The change in volume per atom and distance to the site's neighbours given below were computed for 17 point defects in crystals that contain sulfur at the PBEsol level, with the unnamed code used for all runs.

| crystal | crystal structure | defect | change in volume (%) | mean distance to neighbours (Å) |
|---|---|---|---|---|
| Ga4CdBi4S | Cm | Hg-doped, cell of 30 atoms | 0.7 | 2.81 |
| Mg3Zn3SeS5 | P3m1 | Sb-doped, cell of 48 atoms | 2.5 | 2.70 |
| SrSnS3 | Pnma | Pb-doped, cell of 40 atoms | 0.6 | 2.69 |
| InPS4 | C2 | 5% As, +0.75% biaxial strain in the (100) plane | 0.3 | 2.31 |
| CuPtAsS2 | Cmc2_1 | Ni-doped, cell of 30 atoms | -1.4 | 2.35 |
| MnZnS2 | P4/mmm | Fe-doped, cell of 32 atoms | -0.8 | 2.46 |
| CdSbS2Br | C2/m | Al-doped, cell of 30 atoms | -0.2 | 2.49 |
| Ga2TeS2 | I4_1md | Sb-doped, cell of 40 atoms | -0.2 | 2.62 |
| ZnS | zinc blende | 25% Cu | -3.2 | 2.25 |
| CdAg2SiS4 | Pmn2_1 | Cl-doped, cell of 32 atoms | 3.0 | 2.13 |
| Ga2S3 | Cc | Cd-doped, cell of 30 atoms | 1.2 | 2.49 |
| MgS | P6_3mc | Ag-doped, cell of 32 atoms | 0.0 | 2.49 |
| NiS2O8 | R3 | Cl-doped, cell of 33 atoms | 5.3 | 2.02 |
| CuBS2 | I-42d | 25% Zn | 1.3 | 2.30 |
| BaLa2MnS5 | I4/mcm | Eu-doped, cell of 36 atoms | -0.6 | 2.98 |
| Cu2SiS3 | Cc | 12.5% V | 0.3 | 2.23 |
| PdS | P4_2/m | Fe-doped, cell of 32 atoms | -0.7 | 2.25 |

The largest distance to the site's neighbours in the table is found for Eu-doped BaLa2MnS5 (2.98 Å), and the smallest distance to the site's neighbours for Cl-doped NiS2O8 (2.02 Å). No clear relation between change in volume per atom and distance to the site's neighbours is seen in this table. When only the 3 crystals that contain gallium are considered, the mean distance to the site's neighbours is 2.64 Å. The rest average 2.40 Å.